Point defects in crystals that contain tin: change in volume per atom and maximum atomic spin moment

Calculated with PBEsol in VASP: change in volume per atom and maximum atomic spin moment of 7 point defects in crystals that contain tin.

\begin{tabular}{lrrrr}
\hline
crystal & crystal structure & defect & change in volume (\%) & max. spin moment of an atom (μB) \\
\hline
BaSnO3 & cubic perovskite & 12.5\% Au & -0.1 & 0.5 \\
TiCo2Sn & Heusler & 25\% Mo & 0.4 & 1.0 \\
CdSnO3 & R32 & 16.7\% N & 1.1 & 0.4 \\
Si5SnN8 & Pm & 6.25\% O & 1.9 & 0.2 \\
SiGeSn2 & P-4m2 & Co-doped, cell of 32 atoms & -1.0 & 0.8 \\
BaSnF6 & R-3 & In-doped, cell of 32 atoms & 1.1 & 0.1 \\
HfSnO4 & Cmmm & 6.25\% N, −0.8\% biaxial strain in the (010) plane & 0.1 & 0.5 \\
\hline
\end{tabular}

Change in volume per atom and maximum atomic spin moment tend to move in opposite directions. A larger change in volume per atom usually comes with a smaller maximum atomic spin moment. The tendency does not always hold. For TiCo2Sn with 25% Mo, the change in volume per atom is larger than for BaSnO3 with 12.5% Au (0.4 % against −0.1 %), and still its maximum atomic spin moment is larger (1.0 μB against 0.5 μB). The maximum atomic spin moment ranges from 0.1 μB for In-doped BaSnF6 to 1.0 μB for TiCo2Sn with 25% Mo.